**Densities of states near the Fermi level of crystals that contain platinum**

The table lists the densities of states near the Fermi level of 11 crystals that contain platinum. The values were calculated with WC in Elk 10.4.9. The calculations used structures relaxed beforehand with r2SCAN. The column for mean atomic mass is taken from the formula of each crystal. It is not a calculated result.

| crystal | structure | DOS within 0.2 eV of the Fermi level (states/eV per atom) | mean atomic mass (u) |
|---|---|---|---|
| Al2Pt | antifluorite | 0.393 | 83 |
| Al3NiCuPt | P4mm | 0.302 | 66 |
| CoNiPt2Si2 | R3m | 0.328 | 94 |
| Al4NiPt2Ru | Cmmm | 0.339 | 82 |
| Al4NiCuPt2 | Cmmm | 0.299 | 78 |
| PtRu2W | Amm2 | 0.774 | 145 |
| Cu2Pt | cubic Laves | 0.346 | 107 |
| ScInPt2 | Heusler | 0.459 | 137 |
| Al4CuPt2Ir | Cmmm | 0.367 | 94 |
| PtSn2 | fluorite | 0.357 | 144 |
| In2Pt | antifluorite | 0.388 | 142 |

The table shows a tendency. The higher the mean atomic mass, the higher the density of states near the Fermi level, in most cases. Compare Cu2Pt and Al2Pt. The mean atomic mass is 107 u for Cu2Pt and 83 u for Al2Pt. The density of states near the Fermi level is 0.346 states/eV per atom for Cu2Pt and 0.393 states/eV per atom for Al2Pt. So Cu2Pt has the higher mean atomic mass but the lower density of states near the Fermi level. The mean atomic mass of PtSn2, 144 u, is higher than the 137 u of ScInPt2. Even so, the density of states near the Fermi level of PtSn2 is lower, at 0.357 states/eV per atom compared with 0.459 states/eV per atom for ScInPt2. This is also an exception. With a mean atomic mass of 145 u, PtRu2W is close to PtSn2 at 144 u. Yet the density of states near the Fermi level of PtRu2W is 0.774 states/eV per atom, against 0.357 states/eV per atom for PtSn2.